Calculated volume per atom and density of crystals that contain iron

LAMMPS was used with EAM to calculate the volume per atom and density of the 16 crystals that contain iron tabulated below. Unlike the other columns, the mean atomic mass comes straight from the composition and involves no calculation of the crystal.

| crystal | structure | mean atomic mass (u) | volume per atom (Å³) | density (g/cm³) |
|---|---|---|---|---|
| FeW | CsCl type | 120 | 13.5 | 14.719 |
| FeNi2Pt2 | R-3m | 113 | 12.8 | 14.650 |
| FePd3 | C2/m | 94 | 14.0 | 11.129 |
| Fe2Ni2Pd3Pt | Pmm2 | 93 | 13.1 | 11.800 |
| FeCo3Ni3Pd5 | P31m | 78 | 12.9 | 10.072 |
| FeCo3Pd2 | P3m1 | 74 | 12.6 | 9.773 |
| Fe2Pd | P6_3/mmc | 73 | 13.1 | 9.227 |
| FeCoNiPd | P2/m | 70 | 12.2 | 9.485 |
| FeCo3Ni3Pd2 | P31m | 69 | 12.1 | 9.471 |
| Fe3Pd | Cu3Au type | 68 | 12.7 | 8.971 |
| Fe2Co2NiPd | P4/mmm | 66 | 11.9 | 9.178 |
| FeNi7 | Fm-3m | 58 | 11.0 | 8.826 |
| FeCo2Ni | Cmmm | 58 | 11.2 | 8.643 |
| FeCoNi2 | F-43m | 58 | 11.3 | 8.524 |
| Fe2CoNi | Pmm2 | 57 | 11.4 | 8.374 |
| Fe5Co3 | Im-3m | 57 | 11.4 | 8.267 |

- On the whole, density and mean atomic mass rise together: where the density is higher, the mean atomic mass tends to be higher as well.
- The trend does not hold for Fe2Ni2Pd3Pt and FePd3. Although Fe2Ni2Pd3Pt has the higher density of the two (11.800 g/cm³ versus 11.129 g/cm³), its mean atomic mass of 93 u is lower than that of FePd3 (94 u).
- With 14.0 Å³ per atom against 13.1 Å³, FePd3 is the less dense crystal, even though its atoms are heavier than those of Fe2Ni2Pd3Pt.
- The mean density is 9.087 g/cm³ for the 9 crystals that contain cobalt and 11.332 g/cm³ for those that do not.